### Crystals of space group P-43m that contain phosphorus: density, volume per atom, Poisson's ratio and elastic constant C44

Calculations with PET-MAD-S 1.6 in UPET 0.3.1 provided the density, volume per atom, Poisson's ratio and elastic constant C44 for the 15 crystals of space group P-43m that contain phosphorus in the following table.

```
crystal   density (g/cm³)  volume per atom (Å³)  Poisson's ratio  C44 (GPa)
B4PN3                3.25                   7.4           0.1381      288.8
Al4PN3               2.98                  12.6           0.2509      135.5
GaB3P4               3.45                  13.6           0.1857      132.5
InB3P4               3.78                  14.9           0.2546       90.6
Al4P3N               2.56                  17.5           0.2498       81.5
Cu4SnP4              5.04                  18.2           0.3985       23.1
Zn3As2P4             4.36                  19.9           0.3641       19.0
Al4AsP3              2.71                  21.1           0.2528       59.0
Al4SbP3              2.96                  22.6           0.2517       53.0
In4AsP3              4.93                  26.4           0.3034       38.6
Ga4Sb3P              5.28                  26.5           0.2509       41.5
In4As3P              5.35                  27.7           0.3091       34.6
In4SbP3              5.03                  27.8           0.3026       35.1
Y4P2S3               3.20                  29.6           0.3936        6.7
Y4P2Se3              3.77                  32.0           0.4399        1.3
```

Of all entries, B4PN3 has the highest elastic constant C44 (288.8 GPa) and Y4P2Se3 the lowest (1.3 GPa). In general, a higher elastic constant C44 goes with a lower Poisson's ratio in this table, though not in every case. Compared with Ga4Sb3P, InB3P4 has the higher elastic constant C44 (90.6 GPa against 41.5 GPa), but its Poisson's ratio, 0.2546, is higher than the 0.2509 of Ga4Sb3P. Taking only the 3 crystals that contain boron, the mean elastic constant C44 comes to 170.6 GPa. The remaining crystals give 44.1 GPa.